With MACE-MPA-0 in MACE 0.3.16, we calculate the bulk modulus, Young's modulus and volume per atom of 14 crystals that contain sulfur and list them below.

| crystal | structure | bulk modulus (GPa) | Young's modulus (GPa) | volume per atom (Å³) |
|---|---|---|---|---|
| TaCrS2O2 | Cmmm | 108.86 | 164.13 | 15.4 |
| Ge3Se2S | P-3m1 | 64.03 | 84.07 | 21.9 |
| Hf3Bi2S3 | P-62m | 66.32 | 79.26 | 23.8 |
| Pd2TeS3 | P2_1 | 81.55 | 64.07 | 18.9 |
| AlAg2BS4 | I-4 | 72.42 | 61.40 | 19.0 |
| Zn4TeSeS2 | P3m1 | 54.38 | 60.32 | 23.3 |
| MnSnS3 | R3 | 46.27 | 56.31 | 22.0 |
| MgZnHgS3 | P3m1 | 56.37 | 54.13 | 23.5 |
| MgZnGeS4 | Imma | 66.84 | 52.73 | 20.0 |
| Li2ZnSnS4 | I-42m | 40.50 | 52.01 | 21.7 |
| YInS2 | R3m | 28.89 | 41.55 | 26.2 |
| MgCd3Se2S2 | P3m1 | 45.91 | 40.73 | 27.5 |
| CrAgWS4 | P2/m | 44.91 | 36.96 | 21.5 |
| CaCu2GeSe2S2 | C2 | 46.58 | 30.28 | 22.4 |

The Young's modulus ranges from 30.28 GPa for CaCu2GeSe2S2 to 164.13 GPa for TaCrS2O2. On the whole, the crystals with the higher Young's modulus also have the higher bulk modulus. The tendency fails for Li2ZnSnS4 against CaCu2GeSe2S2: the Young's modulus of Li2ZnSnS4 is higher (52.01 GPa versus 30.28 GPa), and still its bulk modulus is lower (40.50 GPa versus 46.58 GPa). These calculations do not show which of the crystals can actually be made, and some are known only on paper.